Substitution energy, distance to the site's neighbours and density of states near the Fermi level of copper-doped crystals that contain silicon

Collected here are 17 copper-doped crystals that contain silicon together with their substitution energy, distance to the site's neighbours and density of states near the Fermi level, as calculated in the unnamed plane-wave code with r2SCAN.

| crystal | crystal structure | defect | substitution energy (eV) | mean distance to neighbours (Å) | DOS within 0.4 eV of the Fermi level (states/eV per atom) |
|---|---|---|---|---|---|
| ZrNi2Si2 | I4/mmm | Cu-doped, cell of 25 atoms | 0.72 | 2.30 | 0.517 |
| Co3Ni2Si10 | C2/m | Cu-doped, cell of 30 atoms | 1.64 | 2.37 | 0.175 |
| Co3NiSi8 | I4/mmm | Cu-doped, cell of 48 atoms | 1.45 | 2.37 | 0.220 |
| CoSi2 | fluorite | Cu-doped, cell of 24 atoms | 1.19 | 2.38 | 0.259 |
| CoNi3Si8 | Cmmm | Cu-doped, cell of 24 atoms | 2.12 | 2.38 | 0.224 |
| NiSi2 | fluorite | Cu-doped, cell of 24 atoms | 2.00 | 2.39 | 0.287 |
| Co2Ni2Si7Ge | Fmm2 | Cu-doped, cell of 24 atoms | 1.20 | 2.41 | 0.279 |
| CoSi | CsCl type | Cu-doped, cell of 32 atoms | 1.94 | 2.42 | 0.469 |
| CoNi2Si6 | Immm | Cu-doped, cell of 36 atoms | 0.83 | 2.44 | 0.194 |
| Pd2Si | P-62m | Cu-doped, cell of 27 atoms | 0.88 | 2.44 | 0.176 |
| RuSi | CsCl type | Cu-doped, cell of 32 atoms | 2.69 | 2.51 | 0.205 |
| Co3NiSi4 | R3 | Cu-doped, cell of 32 atoms | 1.49 | 2.54 | 0.346 |
| NiPdSi | P-62m | Cu-doped, cell of 27 atoms | 1.79 | 2.54 | 0.365 |
| CoNiPt2Si4 | Pm | Cu-doped, cell of 32 atoms | 1.34 | 2.56 | 0.251 |
| NiPdSiGe | P2_1 | Cu-doped, cell of 32 atoms | 0.94 | 2.58 | 0.335 |
| Ta2Si | I4/mcm | Cu-doped, cell of 24 atoms | 1.27 | 2.60 | 0.536 |
| ZrTiSi2Ge2 | C2 | Cu-doped, cell of 36 atoms | 1.17 | 2.93 | 0.401 |

Sorting the crystals by density of states near the Fermi level leaves their substitution energy without any recognisable pattern. Each defect is neutral, and its energy assumes that atoms are exchanged with the pure elements.